# Computed ionisation energy, surface energy and electron affinity, films that contain oxygen

For each of 18 films that contain oxygen, the ionisation energy, surface energy and electron affinity were calculated with LDA using CP2K and are given in the table below.

| crystal | crystal structure | film | ionisation energy (eV) | surface energy (J/m²) | electron affinity (eV) |
|---|---|---|---|---|---|
| CaMoO4(001) | I4_1/a | 11.1 Å | 7.686 | 0.727 | 4.42 |
| La2O3(0001) | P-3m1 | 12.1 Å | 5.812 | 0.957 | 1.86 |
| TiSiO4(100) | Cmmm | 12.5 Å | 7.892 | 1.083 | 6.79 |
| ScZnAlO4(11-20) | R3m | 6.5 Å | 5.606 | 0.585 | 2.95 |
| AlCoO3(10-11) | R-3 | 7.9 Å | 5.962 | 3.040 | 5.94 |
| LaCuO2(11-20) | R-3m | 3.9 Å | 4.496 | 0.825 | 2.04 |
| SnO2(001) | Fd-3m | 6.7 Å | 6.724 | 1.089 | 5.56 |
| ZrSO(001) | P2_13 | 5.6 Å | 5.679 | 1.535 | 3.46 |
| ScAsO4(110) | I4_1/amd | 7.1 Å | 8.015 | 1.084 | 4.72 |
| Al2O3(100) | C2/m | 17.0 Å | 7.046 | 0.944 | 2.59 |
| ZrO2(110) | I4_1/amd | 7.1 Å | 6.179 | 1.915 | 2.97 |
| HgSO4(100) | Pmn2_1 | 16.4 Å | 7.762 | 0.479 | 6.37 |
| LaSO(110) | Cmce | 8.1 Å | 3.673 | 1.195 | 1.85 |
| Y2O3(0001) | R-3c | 10.0 Å | 3.783 | 1.779 | 1.31 |
| Bi2SeO2(101) | I4/mmm | 7.4 Å | 5.049 | 0.578 | 3.45 |
| MgO(001) | rock salt | 10.4 Å | 5.542 | 1.200 | 1.55 |
| TiO2(001) | rutile | 11.7 Å | 6.353 | 1.597 | 4.10 |
| CsKO(110) | half-Heusler | 11.7 Å | 2.409 | 0.255 | 1.36 |

Of all entries, ScAsO4(110) has the highest ionisation energy (8.015 eV). The lowest belongs to CsKO(110) (2.409 eV). Most crystals with a larger electron affinity also show a higher ionisation energy.

The tendency does not hold for AlCoO3(10-11) and Al2O3(100). Although AlCoO3(10-11) has the larger electron affinity, 5.94 eV against 2.59 eV, its ionisation energy of 5.962 eV is lower than the 7.046 eV of Al2O3(100). The 3 crystals that contain lanthanum have a mean ionisation energy of 4.660 eV. The others average 6.112 eV.